**Crystals that contain platinum and their density and mean nearest-neighbour distance**

Here are 9 crystals that contain platinum. The columns show density and mean nearest-neighbour distance. These are calculated values. The method is PBEsol, and the program is GPAW 26.7.0. One column is not computed: the mean atomic mass. It is taken from the formula.

| crystal | density (g/cm³) | mean atomic mass (u) | mean nearest-neighbour distance (Å) |
|---|---|---|---|
| CoPtSi4 (I4_1/amd) | 7.2 | 61 | 2.348 |
| PdPtSi2 (Pmc2_1) | 10.0 | 89 | 2.427 |
| AlCuAgPt (Pmmm) | 11.5 | 98 | 2.641 |
| TiPt2Te2Se4 (C2/m) | 7.8 | 112 | 2.557 |
| ScTiPt2 (Amm2) | 12.0 | 121 | 2.644 |
| Pt3SnTe8 (P2/m) | 9.4 | 144 | 2.720 |
| AlPtW6 (Pm-3) | 17.9 | 166 | 2.536 |
| LuPtBi (P4/nmm) | 12.7 | 193 | 2.874 |
| Pt3Ir (P4/mmm) | 21.8 | 194 | 2.723 |

There is a trend here. Where the mean nearest-neighbour distance is larger, the mean atomic mass is mostly higher as well. An exception is AlCuAgPt compared with AlPtW6. Its mean nearest-neighbour distance is larger: 2.641 Å versus 2.536 Å. Its mean atomic mass is lower: 98 u versus 166 u. LuPtBi has the largest mean nearest-neighbour distance in the table, at 2.874 Å. CoPtSi4 has the smallest, at 2.348 Å. Compare TiPt2Te2Se4 with AlPtW6. The mean nearest-neighbour distance is almost equal, 2.557 Å against 2.536 Å. The mean atomic mass is not: 112 u against 166 u.